## Calculated band gaps for crystals that contain sodium

The table lists band gaps for 12 crystals that contain sodium, calculated with MS2 in GPAW. Relaxation of the structures was done earlier, with PBEsol. Mean atomic mass is taken from the formula alone.

```
crystal               mean atomic mass (u)  band gap (eV)
NaCuHgTe2 (P-4m2)                      108           0.00
NaInF4 (R-3m)                           36           4.61
Na3N (P6_3/mmc)                         21           0.00
Na3P (P6_3/mmc)                         25           0.88
KNa3H4 (Pm-3m)                          14           3.45
Na3LiS4 (P-3m1)                         26           2.00
CsNa3I4 (Pm-3m)                         89           3.64
NaInSe2 (R-3m)                          74           1.43
NaYS2 (R-3m)                            44           2.69
NaLiSe2 (P-6m2)                         47           0.88
Na3Bi (P6_3/mmc)                        69           0.00
NaLiGa2Te4 (P-42_1m)                    85           0.00
```

Between mean atomic mass and band gap the table shows no evident link.